This table summarises the formation energy and density of states near the Fermi level of 8 crystals of space group Pmm2 that contain aluminium. The values are not measured but were calculated with PBE in GPAW.

```
crystal     formation energy (eV/atom)  DOS within 0.2 eV of the Fermi level (states/eV per atom)
InAlSb2                          0.066                                                       0.42
LuHfNbAl                        -0.025                                                       1.29
ZrAl2Pb                         -0.037                                                       0.46
Al2Cu3Ag3                       -0.063                                                       0.32
Al4Co2WMo                       -0.094                                                       0.79
CsLaAl2Ge2                      -0.189                                                       0.61
KLaAl2Ge2                       -0.319                                                       0.43
NaLaAl2Ge2                      -0.339                                                       0.37
```

The formation energy and the density of states near the Fermi level show no discernible correlation here. The formation energy is highest for InAlSb2, at 0.066 eV/atom, and lowest for NaLaAl2Ge2, at -0.339 eV/atom. The mean formation energy is -0.282 eV/atom among the 3 crystals that contain lanthanum and -0.031 eV/atom among those that do not.